Calculations with r2SCAN in VASP give the distance to the site's neighbours and density of states near the Fermi level of 18 point defects in crystals that contain nickel. The table collects the results.

```
crystal    crystal structure                      defect  mean distance to neighbours (Å)  DOS within 0.4 eV of the Fermi level (states/eV per atom)
Co2NiS4               spinel                     6.25% P                            2.224                                                      0.547
Ni                       fcc  Re-doped, cell of 27 atoms                            2.475                                                      1.191
FeNi3                 I4/mmm                      20% Cu                            2.488                                                      0.823
CoNiB                   Ima2                      25% Mn                            2.495                                                      0.659
AlNi               CsCl type                    6.25% Zn                            2.499                                                      0.442
Ni3Ge             Cu3Au type                    12.5% Ga                            2.505                                                      0.721
NiSbS                  P2_13  Cu-doped, cell of 24 atoms                            2.542                                                      0.385
NiIrSi2               Pmn2_1                      25% Cu                            2.555                                                      0.231
AlGaNi2              Heusler  Pb-doped, cell of 32 atoms                            2.609                                                      0.444
Fe3CoNiPt               P4mm                    16.7% Al                            2.623                                                      0.619
Ni3PtSi4                  Pm                    8.33% Au                            2.644                                                      0.282
Al2Ni              CdI2 type                    12.5% Cd                            2.649                                                      0.420
Al3Ni2                  R-3m                      25% Pd                            2.697                                                      0.574
Li2InNi                F-43m                      25% Co                            2.705                                                      0.486
MgNi2Sb              Heusler  Pb-doped, cell of 32 atoms                            2.738                                                      0.440
ZrNi4Sn                F-43m  Ga-doped, cell of 24 atoms                            2.833                                                      0.826
LaMg2Ni                 Cmcm                    16.7% Pd                            2.890                                                      0.574
ThInNi                 P-62m                    16.7% Pt                            3.010                                                      0.549
```

The table gives no sign of a clear link between the distance to the site's neighbours and the density of states near the Fermi level.